# Crystals of space group Cm compared by longitudinal speed of sound, density and estimated Vickers hardness

Listed below are 11 crystals of space group Cm with their longitudinal speed of sound, density and estimated Vickers hardness, each worked out in UPET 0.3.1 with PET-MAD-S 1.6.

```
crystal       longitudinal speed of sound (km/s)  density (g/cm³)  estimated Vickers hardness (GPa)
Ga2In4Sb3As3                                3.90            5.560                              3.89
AlGaInSb3                                   3.97            5.146                              3.85
GaIn4Sb3P2                                  3.98            5.344                              3.86
Ge3Sn5C2                                    4.15            6.100                              4.52
Al8GaInSb10                                 4.34            4.481                              3.90
Al4In2Sb4AsP                                4.45            4.522                              4.04
Si3Ge2Sn3                                   4.59            4.642                              4.58
Ge9C                                        5.09            5.451                              7.45
Si3Ge2SnC2                                  6.42            4.681                              9.88
Al3Ga2AsP4                                  6.44            3.338                              7.04
Al3Ga2InP5N                                 6.45            3.611                              7.30
```

A higher longitudinal speed of sound mostly goes with a lower density in this table, although the trend is not strict. Ge9C goes against this: its longitudinal speed of sound is higher than that of Al8GaInSb10 (5.09 km/s against 4.34 km/s), yet its density is higher (5.451 g/cm³ against 4.481 g/cm³).

Ge3Sn5C2 and AlGaInSb3 also go against the trend: Ge3Sn5C2 has the higher longitudinal speed of sound (4.15 km/s against 3.97 km/s), yet its density of 6.100 g/cm³ is higher than the 5.146 g/cm³ of AlGaInSb3. If we split the table, the 5 crystals that contain aluminium come to a mean density of 4.220 g/cm³, against 5.296 g/cm³ for all others.